Calculated mean nearest-neighbour distance and net spin moment per atom for crystals that contain zirconium

This table holds the calculated mean nearest-neighbour distance and net spin moment per atom of 7 crystals that contain zirconium. The calculations were done in VASP at the PBEsol level. The column with the mean atomic mass needs no calculation, since the formula alone determines it.

| crystal | structure | mean nearest-neighbour distance (Å) | net moment per atom (μB) | mean atomic mass (u) |
|---|---|---|---|---|
| ZrCo | CsCl type | 2.7185 | 0.21 | 75.08 |
| ZrCuWO6 | P4_2nm | 1.9529 | 0.11 | 48.29 |
| Ba2Zr2V3O12 | R-3 | 1.9811 | 0.16 | 42.21 |
| ZrHfNbMoO8 | P2 | 2.0154 | 0.24 | 48.88 |
| Zr2VC | P6_3/mmc | 2.4388 | 0.28 | 61.35 |
| Zr7VN8 | P-3m1 | 2.2640 | 0.12 | 50.10 |
| ZrTi2PbO6 | P4/mmm | 2.0795 | 0.12 | 49.02 |

Crystals with a higher mean atomic mass mostly have a larger mean nearest-neighbour distance as well. An exception: ZrCuWO6 has a mean atomic mass of 48.29 u and Ba2Zr2V3O12 one of 42.21 u, so the mean atomic mass of ZrCuWO6 is higher. Even so, the mean nearest-neighbour distance of ZrCuWO6 (1.9529 Å) is smaller than that of Ba2Zr2V3O12 (1.9811 Å). The mean nearest-neighbour distance is largest for ZrCo (2.7185 Å) and smallest for ZrCuWO6 (1.9529 Å).